Below you'll find maximum zone-centre phonon frequency without LO shift, minimum optical phonon frequency and density for 9 crystals that contain lanthanum. These are calculated values. I used Quantum ESPRESSO with PBEsol.

| crystal | max. phonon at Γ, no LO shift (cm⁻¹) | min. optical phonon at Γ (cm⁻¹) | density (g/cm³) |
|---|---|---|---|
| KLaTi2O6 (Fm-3m) | 838 | −160 | 5.253 |
| LiLaTi2O6 (I-42m) | 825 | −162 | 5.031 |
| Ba2LaTaO6 (Fm-3m) | 822 | −148 | 7.074 |
| NaLaTi2O6 (I-42m) | 821 | −62 | 5.155 |
| KLaTi2O6 (I-42m) | 804 | −52 | 5.242 |
| La3YAl4O12 (Im-3m) | 763 | −145 | 6.332 |
| La2O3 (R-3c) | 509 | 114 | 6.294 |
| LaBr3 (P6_3/m) | 157 | 73 | 5.195 |
| LaAu (Cmcm) | 123 | 60 | 10.481 |

The minimum optical phonon frequency ranges from −162 cm⁻¹ for LiLaTi2O6 to 114 cm⁻¹ for La2O3. Crystals with a higher minimum optical phonon frequency mostly have a lower maximum zone-centre phonon frequency without LO shift. It's a tendency, not a rule. The trend breaks for La2O3 and LaAu. Their minimum optical phonon frequencies are 114 cm⁻¹ and 60 cm⁻¹, their maximum zone-centre phonon frequencies without LO shift 509 cm⁻¹ and 123 cm⁻¹. So La2O3 has the higher minimum optical phonon frequency but a higher maximum zone-centre phonon frequency without LO shift. A minus sign in the phonon table marks an imaginary frequency. Where you see one, the structure is not stable as given.